## On the mean nearest-neighbour distance and formation energy of crystals that contain boron

Calculations with PET-OMAD-S+D3(BJ) in UPET 0.3.1 were made for 16 crystals that contain boron, and the mean nearest-neighbour distance and formation energy obtained from them are listed below. The mean atomic mass was not a result of the calculations. It followed directly from the formula.

\begin{tabular}{lrrr}
\hline
crystal & mean atomic mass (u) & mean nearest-neighbour distance (Å) & formation energy (eV/atom) \\
\hline
Al2BSb2As (I-4m2) & 63.87 & 2.378 & 0.10 \\
Al2In4B2Sb3As5 (C2) & 79.67 & 2.347 & 0.07 \\
GaAg2BSe4 (I-4) & 76.52 & 2.228 & -0.19 \\
AlB3Sb2As2 (Cmm2) & 56.60 & 2.195 & 0.30 \\
GaB2Sb2As (Imm2) & 68.30 & 2.182 & 0.17 \\
AlGaB2P4 (P-42m) & 30.28 & 2.086 & -0.23 \\
Sr2MgB2S6 (C2/m) & 37.59 & 2.078 & -1.37 \\
Zn6AlGa2BN8 (P1) & 37.87 & 1.792 & -0.28 \\
AlBAsN (R3m) & 31.68 & 1.777 & -0.64 \\
Al3GaB2N6 (Cm) & 21.36 & 1.701 & -1.15 \\
B2PN (P-6m2) & 16.65 & 1.680 & 0.17 \\
GaB3P2N2 (Pmm2) & 24.01 & 1.605 & -0.07 \\
GaB4As2N3 (Cm) & 30.48 & 1.591 & -0.20 \\
ScAlB10N12 (Imm2) & 14.51 & 1.488 & -1.11 \\
ScB7N8 (Cm) & 14.54 & 1.474 & -1.21 \\
AlB7N8 (Cm) & 13.42 & 1.459 & -1.19 \\
\hline
\end{tabular}

- The largest mean nearest-neighbour distance in the table was that of Al2BSb2As, 2.378 Å, and the smallest was that of AlB7N8, 1.459 Å.
- The mean atomic mass and the mean nearest-neighbour distance went largely together: a higher mean atomic mass usually came with a larger mean nearest-neighbour distance.
- This did not hold for GaB4As2N3 and Al3GaB2N6. The mean atomic mass of GaB4As2N3 was higher (30.48 u against 21.36 u), while its mean nearest-neighbour distance was smaller (1.591 Å against 1.701 Å).
- The tendency was likewise broken by GaAg2BSe4 when set beside Al2BSb2As. Its mean atomic mass was higher, 76.52 u as opposed to 63.87 u for Al2BSb2As, while its mean nearest-neighbour distance was smaller, 2.228 Å as opposed to 2.378 Å.
- A similar mean atomic mass did not mean a similar mean nearest-neighbour distance. The crystals AlGaB2P4 and GaB4As2N3 had a mean atomic mass of 30.28 u and 30.48 u, but a mean nearest-neighbour distance of 2.086 Å and 1.591 Å.